## Calculated formation energy and volume per atom of crystals of space group R-3m that contain carbon

This entry covers 14 crystals of space group R-3m that contain carbon. Their formation energy and volume per atom were calculated with MACE-MPA-0, using MACE. The mean atomic mass needs no calculation. The formula fixes it.

```
crystal	formation energy (eV/atom)	mean atomic mass (u)	volume per atom (Å³)
Hf5C2N3	-1.543	96	11.92
V5CN4	-0.921	32	8.63
Nb5CN4	-0.855	53	11.14
Zr3C2	-0.759	60	15.71
TaNb3C2N2	-0.755	64	11.15
TiNbC2	-0.741	41	10.79
Ta3C2	-0.684	113	12.71
Ti3WC4	-0.682	47	10.19
TaNbC2	-0.594	74	11.32
ErNbC2	-0.529	71	13.12
NbVC2	-0.452	42	10.26
Ta2Nb2MoC5	-0.442	70	11.15
Nb4WC5	-0.398	62	11.21
B4C	-0.058	11	7.42
```

No clear link between volume per atom and formation energy appears here. Split the table into the 4 crystals that contain nitrogen and the rest. The mean formation energy is -1.018 eV/atom for the first group and -0.534 eV/atom for the second. The formation energy is highest for B4C, with -0.058 eV/atom. It is lowest for Hf5C2N3, with -1.543 eV/atom.